## Calculated volume per atom and density for crystals that contain lead

The volume per atom and density in the following table were computed in UPET with PET-OMat-S, for 6 crystals that contain lead.

```
crystal,volume per atom (Å³),density (g/cm³)
SnPbTeSe (R3m),31.6,7.0
Li2GePbS4 (P-42_1m),22.7,3.9
TaPbS2 (P6_3/mmc),22.3,8.4
MgPbS2 (I4/mcm),22.2,5.5
Au4SnPbP4 (Amm2),21.4,9.6
AgPbN (P6_3mc),18.5,9.8
```

The density ranges from 3.9 g/cm³ for Li2GePbS4 to 9.8 g/cm³ for AgPbN. Looking down the columns, the crystals with the larger volume per atom usually have the lower density.

This does not hold for SnPbTeSe and Li2GePbS4. Although SnPbTeSe has a larger volume per atom, 31.6 Å³ against 22.7 Å³, its density of 7.0 g/cm³ is higher than the 3.9 g/cm³ of Li2GePbS4. With an average atomic mass of 133.12 u against 52.74 u for Li2GePbS4, the atoms of SnPbTeSe are heavier, and that is why SnPbTeSe is the denser crystal even though each atom has more room. Li2GePbS4 and TaPbS2 have nearly the same volume per atom (22.7 Å³ and 22.3 Å³), but clearly different densities: 3.9 g/cm³ against 8.4 g/cm³. On average, the density is 5.9 g/cm³ for the 3 crystals that contain sulfur and 8.8 g/cm³ for the remaining ones.